### Point defects in crystals that contain oxygen: gap between filled and empty levels and maximum atomic spin moment

For this part of the report, 10 point defects in crystals that contain oxygen were calculated with HSE06 in VASP 6.6.1, and their gap between filled and empty levels and maximum atomic spin moment are given in the table. Before these calculations, all structures had been relaxed with PBEsol.

| crystal | crystal structure | defect | gap between filled and empty levels (eV) | max. spin moment of an atom (μB) |
|---|---|---|---|---|
| HfSnO4 | Cmmm | Sn vacancy, cell of 23 atoms | 0.29 | 0.71 |
| MnGeO3 | R-3 | In-doped, cell of 40 atoms | 0.00 | 4.55 |
| ZrO2 | Ccce | Nb-doped, +2% biaxial strain in the (110) plane, cell of 24 atoms | 1.79 | 0.78 |
| Ba2TaBiO6 | R-3 | K-doped, cell of 30 atoms | 0.00 | 0.09 |
| AlInO3 | P6_3/mmc | Al vacancy, cell of 29 atoms | 0.83 | 0.63 |
| TiZnO3 | R3c | 25% Al | 0.30 | 0.57 |
| CdAs2O6 | P-31m | Mo-doped, cell of 27 atoms | 1.72 | 0.82 |
| ScAlCdO4 | R3m | Cd vacancy, cell of 27 atoms | 0.66 | 0.49 |
| NiO | R-3m | V-doped, cell of 52 atoms | 1.30 | 2.58 |
| VSeO4 | P2_1/c | 6.25% Cl | 0.00 | 1.43 |

The maximum atomic spin moment and the gap between filled and empty levels did not appear to be related in any clear way.